**Outward shift of the neighbours, maximum shift of a host atom and defect formation energy calculated for point defects in crystals that contain sulfur**

Using the unnamed code, the outward shift of the neighbours, maximum shift of a host atom and defect formation energy were calculated at the PBE level for 10 point defects in crystals that contain sulfur, and the values are summarised in the following table.

```
crystal        crystal structure                                                                                 defect  mean outward shift of neighbours (Å)  max. shift of a host atom (Å)  defect formation energy (eV)
BaS2                        C2/c                                                            S vacancy, cell of 23 atoms                                  -0.4                           0.40                           0.8
Cu3TeS3Cl                     Cm  Cu vacancy (site 1 of 2), +0.5% biaxial strain in the (11-20) plane, cell of 31 atoms                                   0.0                           0.14                           0.5
TaTeS                      F-43m                                                           Ta vacancy, cell of 23 atoms                                   0.0                           0.54                           2.1
PtSn2Se3S3                     –                                       S vacancy (site 1 of 3), sheet, cell of 26 atoms                                   0.1                           0.20                           1.6
Cd2SeS                        Pm                                       S-on-Se antisite (site 4 of 4), cell of 32 atoms                                  -0.1                           0.10                          -0.1
Sn2SeS3                        –                                                     S vacancy, sheet, cell of 35 atoms                                   0.1                           0.58                           1.4
CdHgTeS                     P3m1                                                     Te-on-S antisite, cell of 36 atoms                                   0.2                           0.31                           0.0
Zn3Cd3TeSe3S2               P31m                                                    Te-on-Se antisite, cell of 36 atoms                                   0.1                           0.16                           0.4
NbWSeS3                        –                                                     W vacancy, sheet, cell of 35 atoms                                   0.1                           0.43                           5.2
Li6WSiS8                   P-42m                                              S vacancy (4-fold site), cell of 31 atoms                                   0.5                           0.60                           1.8
```

Of the crystals considered, the W vacancy in NbWSeS3 has the highest defect formation energy, at 5.2 eV, whereas the S-on-Se antisite in Cd2SeS, at -0.1 eV, has the lowest. The defect formation energy and the maximum shift of a host atom broadly increase together across the table. The comparison of the Cu vacancy in Cu3TeS3Cl with the Te-on-S antisite in CdHgTeS runs counter to this trend. Although the Cu vacancy in Cu3TeS3Cl has the higher defect formation energy of the two (0.5 eV against 0.0 eV), its maximum shift of a host atom is smaller (0.14 Å against 0.31 Å). Another departure from the tendency concerns the S vacancy in PtSn2Se3S3 and the S vacancy in BaS2, with defect formation energy values of 1.6 eV and 0.8 eV and maximum shift of a host atom values of 0.20 Å and 0.40 Å, respectively, so that the higher defect formation energy is here accompanied by the smaller maximum shift of a host atom. Of the crystals in the table, 3 contain cadmium. Their mean defect formation energy is 0.1 eV, whereas the remaining crystals average 1.9 eV.

All defects are treated in the neutral charge state, with the elemental phases as the reservoirs for added or removed atoms.